### Work function and density of states near the Fermi level of films that contain titanium: calculated values

Using VASP and r2SCAN, we determined the work function and density of states near the Fermi level of 10 films that contain titanium. The table summarizes these results. Structural relaxation had been performed beforehand with LDA.

```
crystal        crystal structure    film  work function (eV)  DOS within 0.2 eV of the Fermi level (states/eV per atom)
TiMo(010)                   Cmmm  18.4 Å               4.780                                                      1.046
HfTiN2(010)                 C2/m   6.1 Å               3.304                                                      0.430
Ti2CN(11-20)                R-3m   7.5 Å               3.511                                                      0.341
TiN(110)               rock salt   5.9 Å               3.138                                                      0.447
HfTi5N6(100)                C2/m   9.0 Å               3.044                                                      0.327
TiTaAl4(010)                Amm2   7.7 Å               4.394                                                      0.440
Ti3AlCu2(010)               Pmmn  16.7 Å               3.668                                                      0.679
TiTaW2(010)                 Cmm2   9.0 Å               4.834                                                      1.123
Ti2Ag(001)                I4/mmm  11.8 Å               3.927                                                      1.461
TiO(10-10)                 P-62m  11.4 Å               3.875                                                      0.479
```

The density of states near the Fermi level ranged from 0.327 states/eV per atom for HfTi5N6(100) to 1.461 states/eV per atom for Ti2Ag(001). In general, a larger work function went together with a higher density of states near the Fermi level, although not in every case.

The comparison of TiTaAl4(010) with Ti3AlCu2(010) ran counter to this: a work function of 4.394 eV against 3.668 eV came with a density of states near the Fermi level of 0.440 states/eV per atom against 0.679 states/eV per atom, so the density of states near the Fermi level of TiTaAl4(010) was lower. A close match in work function between Ti2Ag(001) (3.927 eV) and TiO(10-10) (3.875 eV) was not reflected in the density of states near the Fermi level, which was 1.461 states/eV per atom and 0.479 states/eV per atom, respectively.